**Surface energy and mean nearest-neighbour distance for films with (010) faces that contain oxygen**

This table gives the surface energy and mean nearest-neighbour distance of 9 films with (010) faces that contain oxygen. Every value was computed with rigid-ion Morse using LAMMPS 22 Jul 2025.

```
crystal         crystal structure    film  surface energy (J/m²)  mean nearest-neighbour distance (Å)
Ca3MnO4(010)                 C2/m   8.3 Å                   1.48                                 2.27
Mg4ZnO5(010)                 Immm   6.3 Å                   1.09                                 2.10
Mg3Zn2O5(010)                Immm   8.5 Å                   1.07                                 2.10
CaSc2ZrO6(010)             P2_1/c   7.7 Å                   1.31                                 2.06
SnO2(010)                    Pbca  14.5 Å                   2.31                                 1.99
Li2TiO3(010)                 Immm   3.9 Å                   1.18                                 1.94
TiGeO4(010)                  Cmmm  13.0 Å                   1.71                                 1.87
Li5AlO4(010)                 Pmmn  12.8 Å                   1.02                                 1.83
ZrGeO4(010)                P2_1/m   7.4 Å                   1.40                                 1.82
```

Between mean nearest-neighbour distance and surface energy, the table shows no evident link. Values of mean nearest-neighbour distance range from 1.82 Å for ZrGeO4(010) up to 2.27 Å for Ca3MnO4(010).